**Crystals of space group P-3m1: calculated basal-plane Drude plasma energy and density**

For 9 crystals of space group P-3m1, the basal-plane Drude plasma energy and density were determined by calculation. The method was PBE and the code was VASP.

| crystal | basal-plane Drude plasma energy (eV) | density (g/cm³) |
|---|---|---|
| YCd2Ge2 | 4.6 | 6.4 |
| Al3Ru | 6.5 | 4.9 |
| Al3Rh2Ru | 5.4 | 8.0 |
| Al3Co2Ni | 5.0 | 6.0 |
| CoIr | 7.3 | 16.0 |
| HfTaC2 | 4.9 | 12.7 |
| LaAl2Ge2 | 5.0 | 4.9 |
| Mg2CdAg3 | 7.8 | 7.2 |
| Sc2AlRu3 | 4.5 | 7.5 |

Among the 5 crystals that contain aluminium, the mean density is 6.3 g/cm³. The remaining crystals have a mean of 10.6 g/cm³. The data provide no clear evidence of a correlation between the basal-plane Drude plasma energy and the density.